## Elastic constant C13, transverse speed of sound and minimum optical phonon frequency of crystals of four elements

Listed here are 10 crystals of four elements together with their elastic constant C13, transverse speed of sound and minimum optical phonon frequency, each value having been calculated at the PET-OMat-S level in UPET.

```
crystal            C13 (GPa)  transverse speed of sound (km/s)  min. optical phonon at Γ (cm⁻¹)
GeSn4Te4S (R3m)           21                             1.408                             23.6
HfTaNbN3 (P3m1)          267                             2.610                             89.2
V2MnCoSb2 (R3m)           85                             2.801                            110.0
Nb8Ni2SiSb (P422)        131                             2.961                             91.3
Co3IrSi3Ge (R3)          137                             3.037                            106.5
Ti4V2CN (P-3m1)           69                             3.115                             45.1
HfV2WN4 (P3m1)           170                             4.413                             59.3
Zr3HfC3N (R3m)           121                             4.449                             94.5
Ti4WCN4 (P3m1)           111                             4.539                             82.1
TiV3Al2C2 (P3m1)          85                             5.032                            100.8
```

The minimum optical phonon frequency is highest for V2MnCoSb2, with 110.0 cm⁻¹, and lowest for GeSn4Te4S, with 23.6 cm⁻¹. The elastic constant C13 and the minimum optical phonon frequency show no evident connection across these crystals.